This table gives the density of states near the Fermi level, substitution energy, change in volume per atom and distance to the site's neighbours of 8 iron-doped crystals. The figures were calculated, using r2SCAN within VASP 6.6.1.

```
crystal  crystal structure                      defect  DOS within 0.4 eV of the Fermi level (states/eV per atom)  substitution energy (eV)  change in volume (%)  mean distance to neighbours (Å)
Nb                     bcc  Fe-doped, cell of 32 atoms                                                       1.28                     0.624                 -1.41                           2.7499
NbCr2          cubic Laves  Fe-doped, cell of 24 atoms                                                       1.11                     0.284                 -0.58                           2.4383
Ta2Ni               I4/mcm  Fe-doped, cell of 24 atoms                                                       0.86                     0.744                 -0.08                           2.5741
Ta2Si               I4/mcm  Fe-doped, cell of 24 atoms                                                       0.54                     1.141                 -0.30                           2.5640
Al5Ni2            P6_3/mmc  Fe-doped, cell of 28 atoms                                                       0.32                     0.790                 -0.24                           2.4129
Al3NiPt               P3m1  Fe-doped, cell of 30 atoms                                                       0.30                     2.785                 -1.31                           2.5426
RuB2                  Pmmn  Fe-doped, cell of 24 atoms                                                       0.25                     0.789                 -1.80                           2.1263
CoNiSi4               Pmmn  Fe-doped, cell of 24 atoms                                                       0.22                     0.738                  0.21                           2.2906
```

Of the crystals listed, Fe-doped Nb has the highest density of states near the Fermi level (1.28 states/eV per atom) and Fe-doped CoNiSi4 the lowest (0.22 states/eV per atom). There is a tendency, rather than a strict rule, for a larger distance to the site's neighbours to accompany a higher density of states near the Fermi level. One case running against this is Fe-doped Ta2Si, whose distance to the site's neighbours (2.5640 Å) exceeds that of Fe-doped NbCr2 (2.4383 Å) while its density of states near the Fermi level (0.54 states/eV per atom) is lower than that of Fe-doped NbCr2 (1.11 states/eV per atom). If we separate out the 4 crystals that contain nickel, their mean density of states near the Fermi level comes to 0.42 states/eV per atom, compared with 0.80 states/eV per atom for the rest. The defects are neutral, and their energies refer to atoms exchanged with the pure elements.